Density, volume per atom, formation energy and band gap for a set of crystals of space group R3m

Below, 10 crystals of space group R3m are listed together with their density, volume per atom, formation energy and band gap. All values were obtained from calculations with PBE in Quantum ESPRESSO 7.5.

```json
[
  {"crystal": "BaPbSO", "density (g/cm³)": 6.5, "volume per atom (Å³)": 24.9, "formation energy (eV/atom)": -1.5065, "band gap (eV)": 1.964},
  {"crystal": "YSc2GaN4", "density (g/cm³)": 5.3, "volume per atom (Å³)": 11.8, "formation energy (eV/atom)": -1.3252, "band gap (eV)": 0.567},
  {"crystal": "KNbS3", "density (g/cm³)": 3.1, "volume per atom (Å³)": 24.2, "formation energy (eV/atom)": -0.9922, "band gap (eV)": 0.516},
  {"crystal": "Ti2NiPtSn2", "density (g/cm³)": 8.6, "volume per atom (Å³)": 18.9, "formation energy (eV/atom)": -0.6607, "band gap (eV)": 0.610},
  {"crystal": "Pb7Se3S4", "density (g/cm³)": 7.6, "volume per atom (Å³)": 28.3, "formation energy (eV/atom)": -0.5603, "band gap (eV)": 0.449},
  {"crystal": "HfWSiC", "density (g/cm³)": 11.6, "volume per atom (Å³)": 14.4, "formation energy (eV/atom)": -0.3142, "band gap (eV)": 0.000},
  {"crystal": "Li2Pd", "density (g/cm³)": 4.2, "volume per atom (Å³)": 15.8, "formation energy (eV/atom)": -0.2908, "band gap (eV)": 0.000},
  {"crystal": "Hg5Te2Se2S", "density (g/cm³)": 7.4, "volume per atom (Å³)": 32.4, "formation energy (eV/atom)": -0.1404, "band gap (eV)": 0.000},
  {"crystal": "AlGa3InSb5", "density (g/cm³)": 5.1, "volume per atom (Å³)": 31.2, "formation energy (eV/atom)": -0.1400, "band gap (eV)": 0.000},
  {"crystal": "AlAuN2", "density (g/cm³)": 8.2, "volume per atom (Å³)": 12.7, "formation energy (eV/atom)": 0.2293, "band gap (eV)": 0.000}
]
```

A mean band gap of 0.732 eV is found for the 4 crystals that contain sulfur. The others average 0.196 eV. As a rule, crystals whose band gap is larger have a lower formation energy. One departure is seen for Ti2NiPtSn2, whose band gap of 0.610 eV is larger than the 0.567 eV of YSc2GaN4, while its formation energy of −0.6607 eV/atom is higher than the −1.3252 eV/atom of YSc2GaN4.